## Elastic constant C12, elastic constant C33, density and elastic constant C44 for a set of crystals of space group R3

For 6 crystals of space group R3 I computed the elastic constant C12, elastic constant C33, density and elastic constant C44 with SevenNet-l3i5 in SevenNet, and the results are collected in the table below.

```
crystal     C12 (GPa)  C33 (GPa)  density (g/cm³)  C44 (GPa)
Nb3AlPtW3      150.17     274.08           13.071      85.14
LuAlGa2O6      154.67     261.64            6.964      70.54
Li2PbTeO6       52.76     180.08            6.459      64.89
LuGa3O6        154.85     240.66            7.309      60.88
LaScAlBiO6     138.81     164.67            6.321      43.42
Mg2GeSnS6       59.64     101.30            3.509      19.82
```

Of all the entries, Nb3AlPtW3 shows the highest density (13.071 g/cm³) and Mg2GeSnS6 the lowest (3.509 g/cm³). Crystals with a higher density tend to have a higher elastic constant C33 as well, though the trend is not strict. One pair that goes against the trend is LuGa3O6 and LuAlGa2O6. The density is 7.309 g/cm³ for LuGa3O6 and 6.964 g/cm³ for LuAlGa2O6, while the elastic constant C33 is 240.66 GPa and 261.64 GPa, so the elastic constant C33 of LuGa3O6 is lower despite its higher density. The mean density is 8.785 g/cm³ over the 3 crystals that contain aluminium and 5.759 g/cm³ over the others.